# Crystals that contain tungsten: Young's modulus, elastic constant C12 and maximum zone-centre phonon frequency without LO shift

For 14 crystals that contain tungsten, the Young's modulus, elastic constant C12 and maximum zone-centre phonon frequency without LO shift were calculated with MACE-MPA-0 using MACE. The results are collected in the following table.

```
crystal            Young's modulus (GPa)  C12 (GPa)  max. phonon at Γ, no LO shift (cm⁻¹)
AlNi2W (Heusler)                      96        195                                   270
FeW3 (Fm-3m)                         266        221                                   216
W3MoB8 (P3m1)                        487        160                                   867
HfWCN (P3m1)                         225        112                                   433
NbCr2WN2 (P4/nmm)                    267        253                                   560
Ta7W (Im-3m)                         128        188                                   158
Nb6WC2N5 (P3m1)                      318        243                                   549
Ru6WMo (P-6m2)                       416        186                                   193
PtRhW6 (P4/mmm)                      196        254                                   119
WMoSi2Ge2 (P4mm)                     360        136                                   316
Ti2TaWN4 (P3m1)                      357        222                                   521
ZrW4C5 (P-6m2)                       487        259                                   629
VWC2 (P-3m1)                         547        304                                   633
TiAl10W (P312)                       172         89                                   339
```

Among the entries, VWC2 has the highest Young's modulus, at 547 GPa, and AlNi2W has the lowest Young's modulus, at 96 GPa. The Young's modulus and the maximum zone-centre phonon frequency without LO shift show a broad tendency to go together. Crystals with a higher Young's modulus mostly also have a higher maximum zone-centre phonon frequency without LO shift. The trend does not hold for all pairs. The Young's modulus of Ru6WMo is higher than that of HfWCN (416 GPa against 225 GPa), but its maximum zone-centre phonon frequency without LO shift is lower (193 cm⁻¹ against 433 cm⁻¹). Another case of this kind concerns FeW3 and TiAl10W. The Young's modulus of FeW3, at 266 GPa, is higher than the 172 GPa found for TiAl10W. Nevertheless, its maximum zone-centre phonon frequency without LO shift is lower, with 216 cm⁻¹ compared with 339 cm⁻¹. A similar Young's modulus does not imply a similar maximum zone-centre phonon frequency without LO shift. For FeW3 and NbCr2WN2, the Young's modulus is 266 GPa and 267 GPa, respectively, while the maximum zone-centre phonon frequency without LO shift is 216 cm⁻¹ and 560 cm⁻¹.